Computed density and volume per atom of crystals that contain beryllium

Below are density and volume per atom of 16 crystals that contain beryllium, calculated with PBE using the unnamed plane-wave code.

| crystal | density (g/cm³) | volume per atom (Å³) |
|---|---|---|
| BeAl2 (P6_222) | 1.42 | 24.6 |
| Be2F (P-42_1m) | 1.75 | 11.7 |
| NaBeF3 (Pmc2_1) | 1.98 | 14.9 |
| LiBeS3 (P4mm) | 2.08 | 17.9 |
| BeS (Fd-3m) | 2.61 | 13.0 |
| Be3Br2 (R-3c) | 2.70 | 23.0 |
| BeSi3 (Cu3Au type) | 3.03 | 12.8 |
| BeCd2S3 (P6mm) | 3.19 | 28.7 |
| Y3Be2 (Pm-3m) | 3.46 | 27.3 |
| BeBr3 (I4/mmm) | 3.61 | 28.6 |
| Mg3BeTe4 (P-43m) | 3.93 | 31.3 |
| Zn2BeO3 (P4mm) | 4.06 | 12.8 |
| BeBr (CsCl type) | 4.38 | 16.9 |
| Be3Te4 (P6_3/m) | 4.59 | 27.8 |
| Be3SbN (Pm-3m) | 4.97 | 10.9 |
| Be3BiAs (Pm-3m) | 4.98 | 20.7 |

The volume per atom and the density of these crystals vary independently, as far as the table shows. Density is the mean atomic mass divided by the volume per atom. With mass in u and volume in Å³, multiplying by 1.6605 gives g/cm³. Close in volume per atom, at 13.0 Å³ and 12.8 Å³, the crystals BeS and Zn2BeO3 are far apart in density, at 2.61 g/cm³ and 4.06 g/cm³. Of all entries, Be3BiAs has the highest density (4.98 g/cm³) and BeAl2 the lowest (1.42 g/cm³).